## Table of bulk modulus, shear modulus and volume per atom: crystals that contain aluminium

This table holds the bulk modulus, shear modulus and volume per atom of 19 crystals that contain aluminium, calculated with MACE-MPA-0 in MACE.

```
crystal,structure,bulk modulus (GPa),shear modulus (GPa),volume per atom (Å³)
Al2PCl,Pmn2_1,21.03,6.4,27.3
Li2Al2Se3S,Pm,34.08,16.2,22.9
Al6Ag,C2/m,82.95,20.5,16.7
Al2Ga6SbAs7,P3m1,66.09,30.7,24.3
Al3InPd2,Fmm2,96.86,32.8,17.2
Al2Ga4SbAs4P,C2,66.78,33.2,24.0
Al3In3As2N4,P3m1,100.40,38.3,17.2
Al2Ga2InAsP4,Cm,82.73,39.8,22.4
AlP,zinc blende,95.92,44.4,20.7
AlCo4SiO8,F-43m,172.75,54.2,10.1
Al4Ni3,C2/m,150.55,55.4,12.5
AlGa3In4N8,Pm,122.52,63.5,13.6
Y3AlO6,R3,150.54,68.3,13.0
Hf4Al2CO,P-3m1,138.91,75.5,16.1
ScAl3Ga2N6,Cm,162.95,91.7,11.5
NbMnAlCo,F-43m,175.66,95.5,13.3
Al2Ru,Fddd,184.03,100.4,13.8
HfTaAl4C5,R3m,219.16,117.3,11.6
AlInB4N6,Cm,245.16,133.4,8.1
```

Sorting by bulk modulus roughly sorts by shear modulus too, since higher bulk moduli tend to come with higher shear moduli. One pair that does not fit is AlCo4SiO8 (bulk modulus 172.75 GPa, shear modulus 54.2 GPa) and Hf4Al2CO (bulk modulus 138.91 GPa, shear modulus 75.5 GPa). The bulk modulus of AlCo4SiO8 is higher, and still its shear modulus is lower. Al3InPd2 and Al2Ga2InAsP4 also go against the trend: Al3InPd2 has the higher bulk modulus (96.86 GPa against 82.73 GPa), yet its shear modulus is lower, 32.8 GPa against 39.8 GPa for Al2Ga2InAsP4. The 4 crystals that contain phosphorus have a mean shear modulus of 30.9 GPa, the others one of 66.2 GPa. Of all entries, AlInB4N6 comes out with the highest shear modulus (133.4 GPa). The lowest shear modulus is that of Al2PCl, at 6.4 GPa.